# Effective electron mass and effective hole mass in a set of crystals that contain sulfur

Here are 9 crystals that contain sulfur. The columns show effective electron mass and effective hole mass. These are calculated values. The method is LDA, and the program is SIESTA. The crystal structures were relaxed beforehand with rev-vdW-DF2. The mean atomic mass is not a calculated result. It follows from the formula.

```
crystal     structure  electron mass (mₑ)  mean atomic mass (u)  hole mass (mₑ)
WMoTe3S          P3m1                0.57                   116           1.072
WMoTe2S2         P3m1                0.53                   100           0.888
Sb4Te3S3           Cm                0.26                    97           0.198
HfSn2Se4S2       P3m1                0.42                    88           0.268
HfSnSe2S2        P3m1                0.46                    87           0.567
As4Te3S3           Cm                0.15                    78           0.277
Ge4TeSe2S          Pm                0.26                    76           0.303
MoS3             Pnma                1.02                    48           0.920
Sc2Ge2S5        P-3m1                0.36                    44           0.548
```

The effective hole mass tends to follow the effective electron mass. Crystals whose effective electron mass is larger mostly have an effective hole mass that is larger. HfSn2Se4S2 and Ge4TeSe2S break this trend. HfSn2Se4S2 has the larger effective electron mass of the two, 0.42 mₑ against 0.26 mₑ. Yet its effective hole mass is smaller: 0.268 mₑ against 0.303 mₑ. Split the table into two groups. The 3 crystals that contain molybdenum have a mean effective hole mass of 0.960 mₑ. The rest average 0.360 mₑ. WMoTe3S has the largest effective hole mass in the table, at 1.072 mₑ. Sb4Te3S3 has the smallest, at 0.198 mₑ.